**Calculated estimated Vickers hardness, Debye temperature and density of crystals of space group Cm**

Calculations with PET-OMat-S in UPET 0.3.1 gave the estimated Vickers hardness, Debye temperature and density of 9 crystals of space group Cm. The table shows the results.

```
crystal         estimated Vickers hardness (GPa)  elastic Debye temperature (K)  density (g/cm³)
AlB3As2P2                                   12.3                         620.21            3.767
Si10GeSn                                     7.9                         493.26            3.006
AlGaInP3                                     6.1                         386.78            3.736
Si4SnC                                       6.1                         421.75            3.401
Ga3In2As3P2                                  5.3                         303.48            4.870
Al2InB3Sb3As3                                4.7                         296.02            4.968
Al5Ga6InSb9As3                               4.4                         265.84            4.764
Ga3InSb3As                                   3.9                         236.20            5.307
Ga3In2Sb4As                                  3.7                         224.08            5.341
```

The Debye temperature tends to fall as the density rises. When the density is higher, the Debye temperature is mostly lower. An exception is AlB3As2P2. Its density of 3.767 g/cm³ is higher than the 3.401 g/cm³ of Si4SnC. Its Debye temperature of 620.21 K is higher than the 421.75 K of Si4SnC.

These calculations do not show whether all of these crystals can be made. Some exist only on paper.